# A table of crystals of two elements with their elastic constant C11 and shear modulus

The table below lists the elastic constant C11 and shear modulus of 18 crystals of two elements, all calculated with rev-vdW-DF2 in CP2K.

```
crystal    structure  C11 (GPa)  shear modulus (GPa)
Al3Rh     Cu3Au type      201.4                 43.0
RuSi       CsCl type      498.1                105.7
RuS2            Pa-3      418.6                126.8
OsSi       CsCl type      574.0                129.3
InAs     zinc blende       69.7                 23.6
Si3N4          I-43d      364.7                149.4
GaIr3     Cu3Au type      344.6                 86.9
Pd3Sn     Cu3Au type      204.7                 55.7
YN         rock salt      333.4                124.4
TaAs          I4_1md      284.8                 90.4
PdPb       NiAs type       94.7                 22.8
Ge3C             R3m      138.6                 50.1
HgCl          I4/mmm       20.8                  7.5
Au3N       ReO3 type      180.7                 18.9
PtAs2           Pa-3      291.1                 83.9
PtPb       NiAs type      118.1                 31.7
BaAl2    cubic Laves       82.0                 30.4
CaAl2    cubic Laves      106.1                 40.7
```

Of all the crystals in the table, OsSi has the highest elastic constant C11, 574.0 GPa, and HgCl the lowest, 20.8 GPa. If we compare two crystals, the one with the higher shear modulus will in most cases also have the higher elastic constant C11. BaAl2 and Au3N go against this. Although BaAl2 has the higher shear modulus of the two (30.4 GPa and 18.9 GPa), its elastic constant C11 of 82.0 GPa is lower than the 180.7 GPa of Au3N. Averaged over the 3 crystals that contain silicon, the elastic constant C11 is 478.9 GPa, compared with 192.6 GPa for the remaining crystals.